### Crystals with the rutile structure: elastic constant C11, lattice parameter a and elastic constant C33

This brief covers 6 crystals with the rutile structure. The elastic constant C11, lattice parameter a and elastic constant C33 in the table come from my r2SCAN+D3(BJ) calculations in VASP 6.6.1.

```
crystal  C11 (GPa)  a (Å)  C33 (GPa)
CS2            6.4  5.246        8.9
PbO2         150.9  4.973      283.8
TeO2         185.0  5.025      274.9
SI2           11.2  7.790       66.6
Se2C           6.3  5.593        8.0
SeI2          10.7  8.046       52.5
```

The highest elastic constant C33 in the table belongs to PbO2, at 283.8 GPa, and the lowest to Se2C, at 8.0 GPa. The elastic constant C33 and the elastic constant C11 tend to rise together in this table. I note an exception in PbO2 and TeO2. The elastic constant C33 is 283.8 GPa for PbO2 and 274.9 GPa for TeO2, and the elastic constant C11 is 150.9 GPa and 185.0 GPa, so the elastic constant C11 of PbO2 is lower.